We calculated the distance to the site's neighbours and gap between filled and empty levels of 10 tin-doped crystals that contain silicon at the PBEsol level with the unnamed plane-wave code. The values are listed in the table below.

```
crystal,crystal structure,defect,mean distance to neighbours (Å),gap between filled and empty levels (eV)
WSi2,P6_222,"Sn-doped, cell of 27 atoms",2.7057,0.000
CdSiP2,I-42d,"Sn-doped, cell of 32 atoms",2.6463,0.000
BaSi2,P4_332,"Sn-doped, cell of 48 atoms",2.6327,0.000
SiGe9,I-4,"Sn-doped, cell of 40 atoms",2.5908,0.119
Si9Ge5,R3m,"Sn-doped, cell of 42 atoms",2.5482,0.134
ZnSiP2,I-42d,"Sn-doped, cell of 32 atoms",2.4729,1.164
SrSiO3,cubic perovskite,"Sn-doped, cell of 40 atoms",1.9952,2.538
In2SiGeO7,Cm,"Sn-doped, cell of 44 atoms",1.9475,2.319
SiO2,P3_221,"Sn-doped, cell of 27 atoms",1.9259,4.093
Si2CN4,Aea2,"Sn-doped, cell of 28 atoms",1.8839,1.914
```

In most cases, a crystal whose distance to the site's neighbours is larger has a gap between filled and empty levels that is smaller. Sn-doped SrSiO3 and Sn-doped Si2CN4 depart from this trend: Sn-doped SrSiO3 has the larger distance to the site's neighbours (1.9952 Å against 1.8839 Å), yet its gap between filled and empty levels is larger (2.538 eV against 1.914 eV). Of the crystals listed, 3 contain oxygen. Their distance to the site's neighbours averages 1.9562 Å, whereas the remaining crystals average 2.4972 Å.